# Single layers: net spin moment per atom and mean nearest-neighbour distance

This screening covers 13 single layers. For each crystal, the net spin moment per atom and mean nearest-neighbour distance were computed at the PBEsol level using the unnamed code.

| crystal | net moment per atom (μB) | mean nearest-neighbour distance (Å) |
|---|---|---|
| GaNiS2Br2 | 0.01 | 2.351 |
| VBiAs2Br2 | 0.03 | 2.534 |
| VPd5Br2 | 0.12 | 2.661 |
| RuPO3 | 0.18 | 1.693 |
| TiPO3 | 0.19 | 1.678 |
| LaNdS6 | 0.35 | 2.712 |
| LaNdSe6 | 0.36 | 2.865 |
| LaNdTe6 | 0.38 | 3.137 |
| CdFeBr4 | 0.67 | 2.623 |
| NiCl2 | 0.67 | 2.355 |
| Fe2TeSe | 0.90 | 2.405 |
| Cr4BrCl3O4 | 1.00 | 2.090 |
| CrFeBr4 | 1.22 | 2.560 |

The data give no sign of a systematic connection between mean nearest-neighbour distance and net spin moment per atom. Compare VBiAs2Br2 and CrFeBr4. Their mean nearest-neighbour distances are 2.534 Å and 2.560 Å, nearly equal. Their net spin moments per atom are 0.03 μB and 1.22 μB, clearly different.